**A comparison of electron affinity, ionisation energy and mean nearest-neighbour distance in films that contain tellurium**

The 6 films that contain tellurium considered here were each calculated with HSE06, using VASP, and their electron affinity, ionisation energy and mean nearest-neighbour distance are collected in the table.

\begin{tabular}{lrrrrr}
\hline
crystal & crystal structure & film & electron affinity (eV) & ionisation energy (eV) & mean nearest-neighbour distance (Å) \\
\hline
ZnAlSbTe(11-20) & R3m & 8.7 Å & 3.546 & 5.48 & 2.63 \\
Pb3TeSe2(110) & P2/m & 3.8 Å & 3.733 & 4.54 & 2.82 \\
ZnInAgTe3(010) & Cm & 6.7 Å & 3.839 & 5.59 & 2.67 \\
Ge2TeSe(11-20) & R3m & 4.1 Å & 3.865 & 5.28 & 2.62 \\
SrGeTeO6(11-20) & P312 & 10.2 Å & 4.294 & 7.95 & 1.92 \\
CdAg2SiTe4(100) & I-42m & 9.4 Å & 4.561 & 5.65 & 2.59 \\
\hline
\end{tabular}

The data suggest an inverse tendency: where the ionisation energy is higher, the mean nearest-neighbour distance is usually smaller. One departure from the trend concerns ZnInAgTe3(010) and Ge2TeSe(11-20). With 5.59 eV against 5.28 eV, ZnInAgTe3(010) has the higher ionisation energy, but its mean nearest-neighbour distance (2.67 Å) is larger than that of Ge2TeSe(11-20) (2.62 Å). Among the crystals in the table, Pb3TeSe2(110) has the largest mean nearest-neighbour distance, at 2.82 Å, and SrGeTeO6(11-20) has the smallest mean nearest-neighbour distance, at 1.92 Å.